The distance to the site's neighbours, substitution energy and change in volume per atom of 10 point defects in crystals that contain gallium were computed in SevenNet 0.13.0 at the SevenNet-l3i5 level and are listed here.

| crystal | crystal structure | defect | mean distance to neighbours (Å) | substitution energy (eV) | change in volume (%) |
|---|---|---|---|---|---|
| SrGa2Te4 | Cccm | Ba-doped, cell of 28 atoms | 3.61 | -0.3 | 1.7 |
| Al7Ga | Cmmm | Sn-doped, cell of 32 atoms | 2.99 | 0.4 | 2.1 |
| AlGa2InSb4 | Pmm2 | Te-doped, cell of 32 atoms | 2.88 | -0.3 | 0.5 |
| AlGa2Sb3 | Cm | Cd-doped, cell of 24 atoms | 2.81 | 0.1 | 1.6 |
| GaCd2AgTe4 | I-42m | Ge-doped, cell of 32 atoms | 2.71 | 0.9 | 0.2 |
| Al4Ga3P7 | R3m | Pb-doped, cell of 42 atoms | 2.63 | 1.5 | 1.8 |
| Al2Ga3As5 | R3m | Zn-doped, cell of 30 atoms | 2.48 | 0.3 | -0.2 |
| GaHO2 | Pmn2_1 | Ge-doped, cell of 32 atoms | 2.11 | 1.8 | 1.9 |
| GaBO3 | R-3c | Cd-doped, cell of 40 atoms | 2.05 | 7.8 | 4.5 |
| GaInO3 | P6_3/mmc | Al-doped, cell of 40 atoms | 2.01 | -2.8 | -2.4 |

Crystals with a higher substitution energy mostly have a larger change in volume per atom as well. The tendency fails for Ge-doped GaCd2AgTe4 and Ba-doped SrGa2Te4. Although Ge-doped GaCd2AgTe4 has the higher substitution energy, 0.9 eV against -0.3 eV, its change in volume per atom of 0.2 % is smaller than the 1.7 % of Ba-doped SrGa2Te4. At 7.8 eV, the substitution energy of Cd-doped GaBO3 is the highest in the set, and at -2.8 eV, that of Al-doped GaInO3 is the lowest.

The defects are neutral. Their energies refer to atoms exchanged with the pure elements.